## Table of volume per atom, minimum direct gap and effective electron mass, crystals of four elements

The table lists the volume per atom, minimum direct gap and effective electron mass of 9 crystals of four elements, calculated with TPSS in VASP 6.6.1.

```
crystal,volume per atom (Å³),minimum direct gap (eV),electron mass (mₑ)
Si4GePbN8 (R3m),9.808,1.10,0.32
ScTaPb2O6 (Amm2),13.895,2.77,0.78
BaCaTi2O6 (Amm2),12.313,2.32,0.65
HfSi4GeN8 (R3m),9.530,1.58,0.33
MgPb2TeO6 (Fm-3m),12.725,2.69,0.47
Ba3ZrTi2O9 (Amm2),13.769,2.89,0.80
Cs3SbAsCl9 (P3m1),35.140,2.71,0.81
KLaSn2O6 (P4/mmm),13.632,2.10,0.21
Cd2GeSn2O8 (C2/m),14.086,0.83,0.20
```

In most cases, the minimum direct gap is larger where the effective electron mass is larger. Si4GePbN8 runs against this: its effective electron mass is larger than that of KLaSn2O6 (0.32 mₑ against 0.21 mₑ), yet its minimum direct gap is smaller (1.10 eV against 2.10 eV). Cd2GeSn2O8 sits at the bottom in minimum direct gap with 0.83 eV. Ba3ZrTi2O9 sits at the top with 2.89 eV. The 3 crystals that contain germanium have a mean minimum direct gap of 1.17 eV, the others one of 2.58 eV.